The table lists the band gap and birefringence of 7 crystals that contain oxygen, calculated with PBEsol in VASP. No calculation is involved in the mean atomic mass, which follows from the composition given by the formula.

| crystal | structure | mean atomic mass (u) | band gap (eV) | birefringence, extraordinary less ordinary index |
|---|---|---|---|---|
| KNaI2O8 | R-3m | 37.0 | 2.170 | −0.066 |
| NaLaMoO5 | P4/nmm | 42.2 | 2.955 | −0.144 |
| Ba2YTaO6 | Fm-3m | 64.1 | 3.370 | 0.000 |
| BaCaZrHfO6 | F-43m | 54.3 | 3.385 | 0.000 |
| Ba2TaAlO6 | Fm-3m | 57.9 | 3.568 | 0.000 |
| LaYGa2O6 | R32 | 46.3 | 3.844 | −0.070 |
| MgHfO3 | R3c | 50.2 | 5.201 | −0.023 |

In most of the table, where the mean atomic mass is higher, the birefringence is higher as well. Compare NaLaMoO5 (mean atomic mass 42.2 u, birefringence -0.144) with KNaI2O8 (mean atomic mass 37.0 u, birefringence -0.066). The mean atomic mass is higher for NaLaMoO5, but the birefringence is lower, contrary to the tendency. Averaged over the 3 crystals that contain barium, the birefringence is 0.000, compared with -0.076 for the rest. With PBEsol, calculated band gaps usually come out smaller than measured values.